For 9 crystals of four elements, the volume per atom, formation energy and maximum atomic spin moment given below were obtained from PBE calculations carried out in VASP. No calculation is needed for the mean atomic mass, which follows from the composition given by the formula.

```
crystal      structure  volume per atom (Å³)  mean atomic mass (u)  formation energy (eV/atom)  max. spin moment of an atom (μB)
Hf9CrW3As     P6_3/mmc                  20.0                163.20                      -0.244                              0.00
Nb2Co2Mo3Si       Ibam                  14.7                 77.45                      -0.140                              0.00
SrFe3Ni6As5   P6_3/mmc                  14.5                 65.46                      -0.345                              0.33
CdFe4GeO8        F-43m                  11.6                 38.32                      -1.167                              3.82
Zr10MnSnAs4       I422                  19.9                 86.60                      -0.710                              2.09
V2Au2IrC5         Imm2                  10.8                 74.81                       0.461                              0.00
Ta2NbMoS8         Pmmm                  20.0                 67.27                      -0.769                              0.52
VAuMoC2           Pnnm                  11.6                 73.58                       0.425                              0.09
Hf4TiCrN6         Cmmm                  11.1                 74.82                      -1.540                              2.69
```

A larger maximum atomic spin moment is, for most entries, accompanied by a lower formation energy. VAuMoC2 and Hf9CrW3As run counter to this tendency. With 0.09 μB, VAuMoC2 has a larger maximum atomic spin moment than Hf9CrW3As with 0.00 μB, but a higher formation energy: 0.425 eV/atom compared with -0.244 eV/atom. Calculations of this kind do not show whether all of these crystals can be made, and some of them exist only on paper.